We report the minimum optical phonon frequency, volume per atom and longitudinal speed of sound of 8 crystals that contain tungsten. Each value was calculated with PET-OMAD-S, as implemented in UPET.

| crystal | structure | min. optical phonon at Γ (cm⁻¹) | volume per atom (Å³) | longitudinal speed of sound (km/s) |
|---|---|---|---|---|
| WP | WC type | 396.1 | 14.24 | 5.7 |
| Ta8W | I4/mmm | 56.2 | 17.42 | 3.6 |
| TiRu5W4 | P4/mmm | 48.9 | 14.44 | 5.4 |
| TaWN | P4/nmm | 108.3 | 12.27 | 5.6 |
| HfVWC3 | P3m1 | 101.1 | 10.35 | 6.6 |
| W2Mo | I4/mmm | 143.8 | 15.58 | 5.1 |
| Ru6WMo | P-6m2 | 92.8 | 13.81 | 6.1 |
| HfW2N3 | P-3m1 | 108.7 | 10.40 | 5.8 |

Where the longitudinal speed of sound is higher, the volume per atom is usually smaller. Compared with TaWN, WP has a higher longitudinal speed of sound (5.7 km/s against 5.6 km/s) but a larger volume per atom (14.24 Å³ against 12.27 Å³), contrary to the trend. HfVWC3 has the highest longitudinal speed of sound in the table, and Ta8W has the lowest longitudinal speed of sound.